## A comparison of crystals of two elements by maximum zone-centre phonon frequency without LO shift, elastic constant C12 and Young's modulus

I used UPET with PET-OMAD-S to calculate the maximum zone-centre phonon frequency without LO shift, elastic constant C12 and Young's modulus for 11 crystals of two elements. The table gives the values I obtained.

<table>
<tr><th>crystal</th><th>structure</th><th>max. phonon at Γ, no LO shift (cm⁻¹)</th><th>C12 (GPa)</th><th>Young's modulus (GPa)</th></tr>
<tr><td>KN3</td><td>P4/mmm</td><td>2153.35</td><td>7</td><td>16</td></tr>
<tr><td>ZnBe5</td><td>P6/mmm</td><td>846.82</td><td>73</td><td>206</td></tr>
<tr><td>Li2Ga5</td><td>P4/mbm</td><td>367.25</td><td>40</td><td>52</td></tr>
<tr><td>SrAl4</td><td>I4/mmm</td><td>361.06</td><td>42</td><td>37</td></tr>
<tr><td>ZnS</td><td>wurtzite</td><td>337.11</td><td>56</td><td>91</td></tr>
<tr><td>LiAg7</td><td>Fm-3m</td><td>294.86</td><td>87</td><td>98</td></tr>
<tr><td>NiCu3</td><td>P-6m2</td><td>277.91</td><td>144</td><td>165</td></tr>
<tr><td>W3As4</td><td>I4/mmm</td><td>257.13</td><td>151</td><td>244</td></tr>
<tr><td>Cu2Sb</td><td>P4/nmm</td><td>192.14</td><td>59</td><td>94</td></tr>
<tr><td>Ca2Pb</td><td>antifluorite</td><td>156.31</td><td>16</td><td>35</td></tr>
<tr><td>CdAu3</td><td>Cu3Au type</td><td>145.68</td><td>121</td><td>54</td></tr>
</table>

There is a rough trend in the table. The crystals with a higher elastic constant C12 usually also have a higher Young's modulus. For CdAu3 and ZnBe5, the relation is reversed. The elastic constant C12 of CdAu3 is higher (121 GPa against 73 GPa), but its Young's modulus is lower (54 GPa against 206 GPa). Of all the crystals in the table, W3As4 has the highest elastic constant C12 (151 GPa) and KN3 the lowest (7 GPa).